For 6 crystals of space group Pn-3m that contain oxygen, the density, lattice parameter a, band gap and maximum zone-centre phonon frequency without LO shift have been calculated with PBE, using the unnamed code. The results are collected in the table below.

```
crystal  density (g/cm³)   a (Å)  band gap (eV)  max. phonon at Γ, no LO shift (cm⁻¹)
Li2O                 1.4  4.1669          2.716                                   719
Na2O                 1.6  5.0453          0.647                                   413
Cu2O                 6.0  4.2985          0.475                                   608
In2O                 6.0  5.1350          0.000                                   254
Ag2O                 6.9  4.8122          0.000                                   511
Hg2O                 9.5  5.2691          0.000                                   284
```

Where the band gap is larger, the density is usually lower.